## Poisson's ratio, longitudinal speed of sound and effective hole mass of crystals that contain magnesium

Below are Poisson's ratio, longitudinal speed of sound and effective hole mass of 12 crystals that contain magnesium. All values come from PBE calculations in SIESTA 5.4.2. Calculations of this kind do not show whether all of these crystals can be made, and some exist only on paper.

```json
[
  {"crystal": "MgZnO2 (R-3m)", "Poisson's ratio": 0.260, "longitudinal speed of sound (km/s)": 7.72, "hole mass (mₑ)": 1.10},
  {"crystal": "Mg2SiSnO6 (R3)", "Poisson's ratio": 0.249, "longitudinal speed of sound (km/s)": 7.61, "hole mass (mₑ)": 2.13},
  {"crystal": "MgO (wurtzite)", "Poisson's ratio": 0.338, "longitudinal speed of sound (km/s)": 7.16, "hole mass (mₑ)": 0.93},
  {"crystal": "Mg3P2 (P-3m1)", "Poisson's ratio": 0.296, "longitudinal speed of sound (km/s)": 6.60, "hole mass (mₑ)": 0.29},
  {"crystal": "MgZnRh4O8 (F-43m)", "Poisson's ratio": 0.365, "longitudinal speed of sound (km/s)": 6.08, "hole mass (mₑ)": 2.38},
  {"crystal": "MgHf2ZnO6 (R3)", "Poisson's ratio": 0.290, "longitudinal speed of sound (km/s)": 6.07, "hole mass (mₑ)": 1.67},
  {"crystal": "MgZn2CdO4 (P3m1)", "Poisson's ratio": 0.371, "longitudinal speed of sound (km/s)": 5.69, "hole mass (mₑ)": 0.74},
  {"crystal": "MgZn2CdS4 (P3m1)", "Poisson's ratio": 0.341, "longitudinal speed of sound (km/s)": 4.82, "hole mass (mₑ)": 0.55},
  {"crystal": "MgSe (wurtzite)", "Poisson's ratio": 0.332, "longitudinal speed of sound (km/s)": 4.72, "hole mass (mₑ)": 0.51},
  {"crystal": "Mg4TeSe3 (P-43m)", "Poisson's ratio": 0.340, "longitudinal speed of sound (km/s)": 4.34, "hole mass (mₑ)": 0.49},
  {"crystal": "Mg3Zn2CdSe6 (P3m1)", "Poisson's ratio": 0.339, "longitudinal speed of sound (km/s)": 4.24, "hole mass (mₑ)": 0.47},
  {"crystal": "MgZnCd2Te4 (Cm)", "Poisson's ratio": 0.341, "longitudinal speed of sound (km/s)": 3.38, "hole mass (mₑ)": 0.23}
]
```

MgZnRh4O8 has the largest effective hole mass in the table, 2.38 mₑ. The smallest effective hole mass, 0.23 mₑ, belongs to MgZnCd2Te4. A higher longitudinal speed of sound generally goes with a larger effective hole mass in this set. An exception: the longitudinal speed of sound of Mg3P2 is higher than that of MgZn2CdS4 (6.60 km/s against 4.82 km/s), whereas its effective hole mass is smaller (0.29 mₑ against 0.55 mₑ). MgZnO2 is a further exception: its longitudinal speed of sound is higher than that of MgZnRh4O8 (7.72 km/s against 6.08 km/s), yet its effective hole mass is smaller (1.10 mₑ against 2.38 mₑ). The longitudinal speed of sound of MgZnO2 (7.72 km/s) is close to that of Mg2SiSnO6 (7.61 km/s), yet their effective hole mass differs clearly, 1.10 mₑ against 2.13 mₑ. Averaged over the 6 crystals that contain oxygen, the effective hole mass is 1.49 mₑ. For the rest it is 0.42 mₑ.